## Results for films with (11-20) faces that contain phosphorus: ionisation energy and minimum direct gap

This table contains 18 films with (11-20) faces that contain phosphorus. Their ionisation energy and minimum direct gap were not taken from experiment but calculated with PBE in VASP.

| crystal | crystal structure | film | ionisation energy (eV) | minimum direct gap (eV) |
|---|---|---|---|---|
| CaGa2P2(11-20) | P6_3/mmc | 3.9 Å | 3.8 | 0.70 |
| In2BSb2P(11-20) | P3m1 | 8.4 Å | 4.5 | 0.64 |
| Ga2SbP(11-20) | P3m1 | 8.3 Å | 4.9 | 1.21 |
| Ga5In10As11P4(11-20) | – | 11 Å, P at the surface | 5.0 | 0.67 |
| In3As2P(11-20) | P3m1 | 6.5 Å | 5.0 | 0.91 |
| Mg2PBr(11-20) | R3m | 16.9 Å | 5.0 | 0.84 |
| Ga2InAs2P(11-20) | P3m1 | 8.2 Å | 5.0 | 1.14 |
| AlGaPN(11-20) | P3m1 | 8.9 Å | 5.2 | 0.58 |
| Al5B5P2N8(11-20) | – | 7 Å, P at the surface | 5.3 | 1.84 |
| AlIn4P5(11-20) | R3m | 6.2 Å | 5.3 | 0.86 |
| AlIn4As3P2(11-20) | R3m | 4.2 Å | 5.3 | 1.82 |
| AlGa2As2P(11-20) | P3m1 | 4.0 Å | 5.5 | 1.89 |
| AlGaInP3(11-20) | P3m1 | 6.0 Å | 5.5 | 0.77 |
| Al3AsP2(11-20) | P3m1 | 7.9 Å | 5.6 | 1.47 |
| Al4SbAsP2(11-20) | R3m | 4.1 Å | 5.6 | 1.96 |
| Al2AsP(11-20) | P3m1 | 7.9 Å | 5.7 | 1.83 |
| Al3InP4(11-20) | P3m1 | 5.9 Å | 5.7 | 1.28 |
| AlGaIn2P4(11-20) | P3m1 | 4.0 Å | 5.7 | 2.13 |

A tendency is seen for the ionisation energy to be higher where the minimum direct gap is larger. An exception to this tendency is Ga2SbP(11-20): its minimum direct gap is larger than that of AlGaPN(11-20) (1.21 eV against 0.58 eV), yet its ionisation energy is lower (4.9 eV against 5.2 eV). At the upper end of the range of minimum direct gap lies AlGaIn2P4(11-20) with 2.13 eV. At the lower end lies AlGaPN(11-20) with 0.58 eV.